For 17 crystals that contain silicon, we collect here the volume per atom, shear modulus, Poisson's ratio and transverse speed of sound as calculated with SevenNet-0 using SevenNet.

```
crystal               volume per atom (Å³)  shear modulus (GPa)  Poisson's ratio  transverse speed of sound (km/s)
CoPtSiGe (Pmn2_1)                    14.24                   33             0.40                              1.79
NiSiGe (P4/nmm)                      14.64                   21             0.42                              1.85
Ti2TaPd3Si3 (Amm2)                   15.07                   39             0.39                              2.16
HfCo2PtSi4 (Pm)                      13.94                   43             0.38                              2.19
Co3Ni5Si3Ge5 (Pm)                    12.86                   37             0.38                              2.25
Hf2SiC (Imm2)                        14.68                   62             0.32                              2.34
HfCo2NiSi4 (Pm)                      13.27                   41             0.38                              2.37
VNiSi (half-Heusler)                 13.59                   39             0.39                              2.65
In2SiO5 (Pnma)                       13.91                   42             0.34                              2.90
ZrHfTiSiO8 (P2)                      12.32                   47             0.38                              2.96
Zr2TiSiO8 (I-4)                      10.60                   48             0.39                              3.08
Mg3In2SiO8 (Cm)                      11.77                   54             0.32                              3.43
TiSiO4 (F-43m)                       20.89                   24             0.40                              3.63
Si2Ge3SnN8 (Pm)                      12.64                   66             0.32                              3.74
Mg4SiSnO8 (F-43m)                    10.72                   71             0.29                              4.16
SnSiO4 (Pmmm)                        10.36                  109             0.29                              4.39
HfSi2GeO8 (Pmmm)                      9.66                  127             0.28                              4.51
```

There is a general trend for the shear modulus to be lower where the volume per atom is larger. Not every crystal follows this pattern. Compare Hf2SiC and Co3Ni5Si3Ge5, whose volume per atom values are 14.68 Å³ and 12.86 Å³, respectively. Although the volume per atom of Hf2SiC is larger, its shear modulus (62 GPa) is higher than that of Co3Ni5Si3Ge5 (37 GPa).